### Densities of states near the Fermi level for a set of crystals that contain strontium

The table below lists the densities of states near the Fermi level of 8 crystals that contain strontium, calculated with r2SCAN in GPAW 26.7.0. The mean atomic mass in the table is not a result of the calculations. It follows directly from the chemical formula.

| crystal | structure | mean atomic mass (u) | DOS within 0.2 eV of the Fermi level (states/eV per atom) |
|---|---|---|---|
| SrHfSb2 | R-3m | 127.41 | 0.169 |
| KSrNb2O6 | P4/mmm | 40.85 | 0.180 |
| Sr2TiNbO6 | I4/m | 41.20 | 0.220 |
| SrAl4 | I4/mmm | 39.11 | 0.229 |
| SrSi | Pnma | 57.85 | 0.238 |
| SrCu2As2 | I4/mmm | 72.91 | 0.337 |
| SrScSi4 | I-4m2 | 40.82 | 0.337 |
| SrZrPI | R3m | 84.18 | 0.384 |

With 0.384 states/eV per atom, the density of states near the Fermi level of SrZrPI is the highest in this table. The density of states near the Fermi level of SrHfSb2, 0.169 states/eV per atom, is the lowest. The mean atomic mass does not follow the density of states near the Fermi level in any clear way here.